**Formation energy, mean nearest-neighbour distance and band gap across crystals that contain lithium**

For 17 crystals that contain lithium, the formation energy, mean nearest-neighbour distance and band gap given below were calculated at the rSCAN level using VASP 6.6.1.

```
crystal,structure,formation energy (eV/atom),mean nearest-neighbour distance (Å),band gap (eV)
LiAlF4,P-43m,-3.5693,1.71,8.2
LiBF4,P-43m,-3.1391,1.49,9.8
LiGaF4,P-43m,-2.9077,1.79,6.4
Li2AlGaO4,Pmn2_1,-2.6325,1.82,4.5
LiTa2AgO6,R3,-2.6040,2.00,2.7
Li2NbVO6,Fm-3m,-2.4047,2.04,0.8
LiPF4,P-43m,-2.1547,1.84,3.6
Li2BiSbO6,R3,-1.6230,2.02,2.2
LiBiO3,R-3,-1.3463,2.10,1.6
NaLi2LaSb2,P-3m1,-0.9985,2.93,0.5
NaLi2LaBi2,P-3m1,-0.8500,3.00,0.5
Li3As,P6_3/mmc,-0.8272,2.54,1.0
LiAl2Ir,Heusler,-0.8109,2.60,0.0
LiAl2Pd,Heusler,-0.6642,2.62,0.0
LiSbTe2,R-3m,-0.4973,3.05,1.0
LiInAg2,Heusler,-0.2192,2.85,0.0
LiGaAg2,Heusler,-0.2025,2.73,0.0
```

- A higher formation energy is, for the most part, accompanied by a larger mean nearest-neighbour distance.
- LiAl2Ir and NaLi2LaSb2 run against this tendency. The formation energy of LiAl2Ir is higher (−0.8109 eV/atom against −0.9985 eV/atom), yet its mean nearest-neighbour distance is smaller (2.60 Å against 2.93 Å).
- In the series LiBF4 1.49 Å, LiAlF4 1.71 Å, LiGaF4 1.79 Å, where one element moves down its group, the mean nearest-neighbour distance rises at each step.
- The largest mean nearest-neighbour distance in the table belongs to LiSbTe2 (3.05 Å). The smallest belongs to LiBF4 (1.49 Å).